Using LDA in VASP 6.6.1, mean nearest-neighbour distance, density and formation energy were calculated for 14 crystals that contain germanium, and the table gives the results. The mean atomic mass needs no calculation of the crystal, since the formula fixes it.

| crystal | structure | mean nearest-neighbour distance (Å) | density (g/cm³) | formation energy (eV/atom) | mean atomic mass (u) |
|---|---|---|---|---|---|
| Si2GeSnC2 | P3m1 | 1.9813 | 5.0 | 0.39 | 45.26 |
| Si7GeSnC7 | R3m | 1.9417 | 4.1 | 0.22 | 29.50 |
| Ge2SnAs | Pmm2 | 2.7463 | 6.8 | 0.14 | 84.72 |
| MnPdGe | P-62m | 2.5178 | 9.4 | −0.18 | 78.00 |
| WSiGe | Cm | 2.5973 | 11.3 | −0.22 | 94.85 |
| Al2Ge2Te5 | P-3m1 | 2.8129 | 6.0 | −0.23 | 93.02 |
| Ag2GeS3 | Cc | 2.2870 | 5.1 | −0.29 | 64.09 |
| Ge2SeS | R3m | 2.6002 | 5.3 | −0.29 | 64.07 |
| PdPt5Ge3 | Amm2 | 2.4792 | 16.1 | −0.40 | 144.41 |
| Ti2SiGe | P-6m2 | 2.5473 | 4.9 | −0.45 | 49.11 |
| ZrNiGe2 | Pmn2_1 | 2.4602 | 7.8 | −0.53 | 73.79 |
| Zr2Ni2SiGe | Pmn2_1 | 2.4617 | 7.6 | −0.94 | 66.76 |
| ZnIn2GeO6 | P-6m2 | 1.9465 | 6.6 | −1.79 | 46.36 |
| Hf2SiGeO8 | I-4m2 | 1.7578 | 7.4 | −3.30 | 48.81 |

With 2.8129 Å, Al2Ge2Te5 has the largest mean nearest-neighbour distance in the table, while Hf2SiGeO8 has the smallest, 1.7578 Å. A tendency is clear: where the mean nearest-neighbour distance is larger, the mean atomic mass is mostly higher too. Compare Ge2SeS with PdPt5Ge3: Ge2SeS has the larger mean nearest-neighbour distance, 2.6002 Å against 2.4792 Å, and still its mean atomic mass (64.07 u) is lower than that of PdPt5Ge3 (144.41 u). Comparing Ti2SiGe with ZrNiGe2 gives a further exception: the mean nearest-neighbour distance is larger for Ti2SiGe (2.5473 Å) than for ZrNiGe2 (2.4602 Å), but the mean atomic mass is lower for Ti2SiGe (49.11 u) than for ZrNiGe2 (73.79 u). PdPt5Ge3 and ZrNiGe2 have nearly the same mean nearest-neighbour distance, 2.4792 Å and 2.4602 Å, yet clearly different values of mean atomic mass: 144.41 u and 73.79 u.